**Calculated elastic constant C44, longitudinal speed of sound and Poisson's ratio for crystals that contain magnesium**

The table below lists the elastic constant C44, longitudinal speed of sound and Poisson's ratio of 17 crystals that contain magnesium, all calculated with PBE in VASP 6.6.1.

| crystal | structure | C44 (GPa) | longitudinal speed of sound (km/s) | Poisson's ratio |
|---|---|---|---|---|
| MgCl2 | I-42d | 3.6 | 2.2 | 0.23 |
| Mg2AsI | R3m | 4.0 | 2.9 | 0.29 |
| LiMgAl | half-Heusler | 4.2 | 5.0 | 0.42 |
| MgCd2Te3 | P6_3mc | 10.6 | 3.2 | 0.34 |
| MgCd3Te2Se2 | P3m1 | 11.8 | 3.4 | 0.34 |
| Mg4Te2SeS | P3m1 | 12.2 | 4.2 | 0.34 |
| NaMgSb | P4/nmm | 13.1 | 3.8 | 0.26 |
| MgCd | WC type | 16.7 | 3.5 | 0.34 |
| NaMgAs | P6_3/mmc | 21.3 | 4.1 | 0.23 |
| PrMg2Cd | Heusler | 21.9 | 3.4 | 0.29 |
| MgAuSn | half-Heusler | 31.3 | 3.6 | 0.32 |
| Mg7Nb | Fm-3m | 47.9 | 5.9 | 0.26 |
| Mg4Al6SO12 | I-43m | 51.8 | 7.9 | 0.32 |
| Mg2ZnCdO4 | R3m | 61.8 | 6.5 | 0.29 |
| MgScGaO4 | R3m | 74.2 | 7.7 | 0.31 |
| MgSnN2 | P-4m2 | 88.8 | 6.4 | 0.29 |
| Ba2MgTeO6 | Fm-3m | 90.0 | 5.7 | 0.24 |

Taken as a whole, the entries with a higher longitudinal speed of sound also show a higher elastic constant C44 in most cases. LiMgAl and PrMg2Cd run counter to this tendency. LiMgAl has the higher longitudinal speed of sound of the two, 5.0 km/s against 3.4 km/s, but a lower elastic constant C44, 4.2 GPa against 21.9 GPa. For the 4 entries that contain oxygen, the elastic constant C44 averages 69.5 GPa. The corresponding mean for the other entries is 22.1 GPa. The elastic constants C44 range from 3.6 GPa for MgCl2 to 90.0 GPa for Ba2MgTeO6.